Exercise: density of states near the Fermi level, change in volume per atom and distance to the site's neighbours for point defects in crystals that contain hafnium

This exercise uses 9 point defects in crystals that contain hafnium. Their density of states near the Fermi level, change in volume per atom and distance to the site's neighbours come from calculations with PBE in VASP.

| crystal | crystal structure | defect | DOS within 0.4 eV of the Fermi level (states/eV per atom) | change in volume (%) | mean distance to neighbours (Å) |
|---|---|---|---|---|---|
| HfTiC | R3m | 25% P, +0.5% biaxial strain in the (0001) plane | 0.66 | 2.24 | 2.39 |
| HfTiMo2Si4 | Pmm2 | 25% Ge | 0.62 | 1.84 | 2.89 |
| ZrHfTiN3 | P3m1 | B-doped, cell of 24 atoms | 0.35 | 1.60 | 2.29 |
| ScHf2Nb | Pmm2 | 25% Na | 1.05 | 1.16 | 3.15 |
| Hf4C3N | P4/mmm | B-doped, +1.6% biaxial strain in the (001) plane, cell of 32 atoms | 0.17 | 0.59 | 2.35 |
| Hf2TiCN2 | P3m1 | 8.33% Zr | 0.29 | 0.22 | 2.30 |
| ZrHf6C7 | R-3m | 5.56% Sc | 0.16 | 0.04 | 2.35 |
| HfTaNbC3 | I4mm | W-doped, cell of 30 atoms | 0.33 | -0.56 | 2.24 |
| ScHf3 | P6_3/mmc | Ti-doped, cell of 24 atoms | 0.91 | -1.14 | 3.13 |

Of all the crystals, ScHf2Nb with 25% Na has the highest density of states near the Fermi level. It is 1.05 states/eV per atom. At the other end stands ZrHf6C7 with 5.56% Sc, with 0.16 states/eV per atom. Crystals with a higher density of states near the Fermi level mostly have a larger distance to the site's neighbours as well. Compare W-doped HfTaNbC3 and ZrHf6C7 with 5.56% Sc. The density of states near the Fermi level is higher for W-doped HfTaNbC3, 0.33 states/eV per atom against 0.16 states/eV per atom. Still, the distance to the site's neighbours of W-doped HfTaNbC3 is smaller, 2.24 Å against 2.35 Å. Split the table in two. The 5 crystals that contain carbon have a mean density of states near the Fermi level of 0.32 states/eV per atom. The rest have 0.73 states/eV per atom.